### Computed mean nearest-neighbour distance, density and formation energy for a set of crystals of four elements

What follows is a table of mean nearest-neighbour distance, density and formation energy for 10 crystals of four elements, computed with the unnamed plane-wave code at the r2SCAN level.

```
crystal	structure	mean nearest-neighbour distance (Å)	density (g/cm³)	formation energy (eV/atom)
RbYSeO	Pmm2	2.481	3.69	-2.1917
BaMgCd4Sb4	P2/m	2.955	6.10	-0.4229
La2LuScO6	P3m1	2.234	6.93	-3.6405
Ba2LuCu3O6	P4/mmm	2.065	7.01	-2.1048
YBiSeO2	Cmcm	2.467	7.55	-2.2092
Ba3ZrHf2O9	P-3m1	2.263	7.58	-3.6362
In8CoCuPd2	I4/mmm	2.686	8.30	-0.2393
TaPb2BiO6	Pmm2	2.082	8.86	-1.8306
Hf2V2SiGe	P4mm	2.603	9.61	-0.7404
Th3Co3Sn2Pb	Amm2	2.797	11.38	-0.3839
```

Of all entries, In8CoCuPd2 has the highest formation energy, at −0.2393 eV/atom, while La2LuScO6 has the lowest formation energy, at −3.6405 eV/atom. A larger mean nearest-neighbour distance mostly goes together with a higher formation energy in this set, with some exceptions. One departure from this trend is YBiSeO2: its mean nearest-neighbour distance of 2.467 Å is larger than that of TaPb2BiO6 (2.082 Å), yet its formation energy, −2.2092 eV/atom, is lower than the −1.8306 eV/atom of TaPb2BiO6.